This page gives calculated mean nearest-neighbour distance and band gap for 13 crystals that contain gallium. The calculations were done in VASP at the r2SCAN+D3(BJ) level. The mean atomic mass column is taken from the formula rather than from the calculations.

```
crystal         structure  mean nearest-neighbour distance (Å)  mean atomic mass (u)  band gap (eV)
Ga2PN                P3m1                                 2.11                 46.11          0.000
NbGaTe2Se2          P-6m2                                 2.70                 95.96          0.000
AlGaB10As2N10          P1                                 1.53                 20.61          0.000
Ga2Se3              P-3m1                                 2.53                 75.27          0.000
AlGaPN               Pmm2                                 2.06                 35.42          0.000
Ga2PN               P-6m2                                 2.09                 46.11          0.000
GaTe                 R-3m                                 2.54                 98.66          0.424
AlGa2BAs4            Pmm2                                 2.19                 59.62          0.593
Ga4TeSe3             P2/m                                 2.47                 80.43          1.077
Al5Ga2InTe3Se5         Pm                                 2.50                 72.93          1.254
Ga2SeS              P-3m1                                 2.39                 62.62          1.734
Ga3InS4                Cm                                 2.35                 56.53          1.744
GaN5O14               I-4                                 1.27                 18.19          2.039
```

We see no clear connection between the band gap and the mean nearest-neighbour distance here. Looking at the 3 crystals that contain phosphorus, their band gap averages 0.000 eV. The other crystals average 0.886 eV.